# Calculated density, mean nearest-neighbour distance and bulk modulus for crystals that contain tungsten

Below are 13 crystals that contain tungsten with their density, mean nearest-neighbour distance and bulk modulus. All values were calculated with r2SCAN using the unnamed code.

```
crystal           density (g/cm³)  mean nearest-neighbour distance (Å)  bulk modulus (GPa)
TiAl10W (P312)              4.476                                 2.76                 120
VWGe (I4mm)                11.783                                 2.66                 221
TaW2C3 (P-6m2)             15.062                                 2.20                 366
WMo2C3 (P-6m2)             10.994                                 2.19                 377
Ta4W5 (P-3m1)              18.178                                 2.74                 265
TiAlIrW (F-43m)            12.703                                 2.68                 224
TiAl6W (P4/mmm)             5.400                                 2.69                 137
ZrW3N4 (Pm-3m)             13.731                                 2.19                 344
WSi2 (P6_222)               9.961                                 2.56                 238
VW2N3 (P-6m2)              13.187                                 2.14                 378
NbAl10W (P312)              4.867                                 2.76                 129
Ti2TaW (Heusler)           11.550                                 2.78                 175
TiWGe (I4mm)               10.903                                 2.72                 194
```

The bulk modulus and the density broadly move together: crystals with a higher bulk modulus generally have a higher density. Compare WMo2C3 with Ta4W5: the bulk modulus is 377 GPa against 265 GPa, so higher for WMo2C3, while the density of WMo2C3 is lower, 10.994 g/cm³ against 18.178 g/cm³.

Similarly, WSi2 has a higher bulk modulus than Ti2TaW, at 238 GPa compared with 175 GPa, while its density is lower, at 9.961 g/cm³ compared with 11.550 g/cm³. The density of Ta4W5 is the highest in the table, at 18.178 g/cm³, and that of TiAl10W the lowest, at 4.476 g/cm³.